**Summary: band gap, mean nearest-neighbour distance and effective electron mass of crystals that contain germanium**

The table lists the band gap, mean nearest-neighbour distance and effective electron mass of 18 crystals that contain germanium, which I calculated with TPSS in VASP.

\begin{tabular}{lrrrr}
\hline
crystal & structure & band gap (eV) & mean nearest-neighbour distance (Å) & electron mass (mₑ) \\
\hline
KGeI3 & cubic perovskite & 0.56 & 3.1891 & 0.10 \\
NaGeI3 & cubic perovskite & 0.47 & 3.1643 & 0.08 \\
TlGeI3 & cubic perovskite & 0.46 & 3.1583 & 0.08 \\
KGeSb & P6\_3mc & 0.40 & 2.9653 & 0.07 \\
Ag2GePbTe4 & Ama2 & 0.47 & 2.7351 & 0.38 \\
HfTiGe2O6 & Fm-3m & 1.77 & 2.1180 & 0.27 \\
Sr2HfGeO6 & Fm-3m & 4.41 & 2.1101 & 0.36 \\
Cd2GeSn2O8 & C2/m & 0.82 & 2.0149 & 0.20 \\
ZrGeO4 & P-4m2 & 0.99 & 1.9695 & 0.24 \\
Zn2GeSn2O8 & C2/m & 1.23 & 1.9638 & 0.21 \\
ScTaGe2O6 & Amm2 & 3.02 & 1.9335 & 0.54 \\
ZnGeO3 & R3c & 1.54 & 1.9210 & 0.21 \\
GeO2 & Pbca & 2.20 & 1.8795 & 0.24 \\
HfSi4GeN8 & R3m & 1.58 & 1.8659 & 0.33 \\
Si2GeN4 & R3m & 2.68 & 1.8486 & 0.36 \\
Si3GeO8 & Cmmm & 3.78 & 1.7885 & 0.41 \\
HfSi2GeO8 & P3 & 4.78 & 1.6596 & 0.68 \\
SiGeO4 & Imm2 & 3.90 & 1.6515 & 0.63 \\
\hline
\end{tabular}

The effective electron mass ranges from 0.07 mₑ for KGeSb to 0.68 mₑ for HfSi2GeO8. The effective electron mass and the band gap tend to go together: a larger effective electron mass mostly comes with a larger band gap. This does not hold for Ag2GePbTe4 and ZnGeO3. With 0.38 mₑ against 0.21 mₑ, Ag2GePbTe4 has the larger effective electron mass, yet its band gap is smaller: 0.47 eV against 1.54 eV. For the 3 crystals that contain iodine, the effective electron mass averages 0.09 mₑ, while the others average 0.34 mₑ.